Computed mean nearest-neighbour distance, lattice parameter c, band gap and lattice parameter b for a set of crystals of space group P1 that contain germanium

Calculated values of mean nearest-neighbour distance, lattice parameter c, band gap and lattice parameter b are given for 8 crystals of space group P1 that contain germanium. All calculations were carried out in tblite 0.8.0 at the GFN1-xTB level.

```
crystal     mean nearest-neighbour distance (Å)  c (Å)  band gap (eV)   b (Å)
Si9Ge3N16                                 1.772   8.09           3.97  8.0919
Si4GeSnN8                                 1.774   5.89           2.37  5.8642
HfSi4GeN8                                 1.775   5.93           2.28  5.9279
ZrSi4GeN8                                 1.775   5.92           2.03  5.8947
Si8GeSnC10                                1.927   7.15           1.93  6.3861
Si16Ge3C                                  2.311   8.68           0.32  7.8257
Si6GeSn                                   2.431   9.04           0.20  9.0270
SiGe                                      2.455   6.07           0.00  6.0633
```

Of the crystals listed, Si6GeSn has the largest lattice parameter c, 9.04 Å, and Si4GeSnN8 has the smallest lattice parameter c, 5.89 Å. When the crystals are compared in pairs, the one with the larger lattice parameter b usually also has the larger lattice parameter c.

This does not hold for Si9Ge3N16 compared with Si16Ge3C. With a larger lattice parameter b, 8.0919 Å versus 7.8257 Å, Si9Ge3N16 nonetheless has a smaller lattice parameter c, 8.09 Å versus 8.68 Å. A mean lattice parameter c of 6.46 Å is obtained for the 4 crystals that contain nitrogen, compared with 7.73 Å for the others.